I calculated the elastic constant C12 and Debye temperature of 15 crystals that contain sulfur with MACE-MPA-0, using MACE, and collected the results in the following table. The mean atomic mass in the table was not a result of the calculations but followed directly from the formula of each crystal.

```
crystal            C12 (GPa)  elastic Debye temperature (K)  mean atomic mass (u)
Al2S3 (R-3c)            73.8                          527.7                 30.03
AlInS3 (R32)            70.6                          338.4                 47.60
Lu2ZnS4 (spinel)        53.4                          269.9                 77.65
AlGaAg2S4 (I-42m)       51.2                          263.2                 55.09
Lu2HgS4 (spinel)        51.0                          204.5                 96.97
MgZn4SeS4 (R3m)         49.6                          322.1                 49.30
ZnCd3S4 (P-43m)         48.0                          229.1                 66.36
Zn5CdSe4S2 (R3)         44.0                          260.0                 68.28
LiCdAgSiS4 (I-4)        42.2                          261.1                 47.94
Zn4HgSe2S3 (R3m)        36.9                          250.1                 71.62
Cd3TeSeS (P3m1)         29.0                          172.8                 95.98
RbLiSO4 (P6_3)          26.0                          338.2                 26.92
Sn4Te3S5 (R3m)          22.2                          191.4                 84.83
CdHgTeS (P-4m2)         20.2                          153.4                118.16
CsInS2 (I4/mcm)          9.7                          173.2                 77.96
```

I found that a higher Debye temperature usually went together with a lower mean atomic mass. The trend was broken by Lu2ZnS4 and ZnCd3S4: although the Debye temperature of Lu2ZnS4 (269.9 K) was higher than that of ZnCd3S4 (229.1 K), its mean atomic mass (77.65 u) was higher than that of ZnCd3S4 (66.36 u). Lu2HgS4 and CsInS2 likewise went against the tendency. In our results Lu2HgS4 showed the higher Debye temperature (204.5 K versus 173.2 K) together with a higher mean atomic mass (96.97 u versus 77.96 u).